The table covers 10 crystals that contain sulfur. For each one it lists the minimum direct gap, effective electron mass and formation energy, as calculated in CP2K with LDA.

| crystal | structure | minimum direct gap (eV) | electron mass (mₑ) | formation energy (eV/atom) |
|---|---|---|---|---|
| Cd5TeSeS3 | Imm2 | 0.354 | 0.1 | -0.5627 |
| GaInSeS | P6_3mc | 0.735 | 0.1 | -0.5924 |
| AlGa2In3Se3S3 | Cm | 0.628 | 0.1 | -0.6078 |
| ZnCd4Se2S3 | Imm2 | 0.584 | 0.1 | -0.6474 |
| Zn3Cd3SeS5 | P3m1 | 1.038 | 0.1 | -0.7384 |
| CdZnS2 | P3m1 | 1.198 | 0.1 | -0.7683 |
| Mg3Zn2S5 | I4/mmm | 1.237 | 0.5 | -1.1653 |
| Mg5Se4S | R3m | 2.318 | 0.2 | -1.2195 |
| CaZnSeS | R3m | 1.578 | 0.1 | -1.2761 |
| CaHgSO | P6_3mc | 0.691 | 0.2 | -1.6096 |

A larger minimum direct gap usually goes with a lower formation energy in this table. This is a tendency, and it has exceptions. The tendency does not hold everywhere. Take CdZnS2 and CaHgSO: CdZnS2 has the larger minimum direct gap, 1.198 eV against 0.691 eV, but its formation energy of -0.7683 eV/atom is higher than the -1.6096 eV/atom of CaHgSO. The mean formation energy is -0.6792 eV/atom for the 4 crystals that contain cadmium and -1.0784 eV/atom for all the others.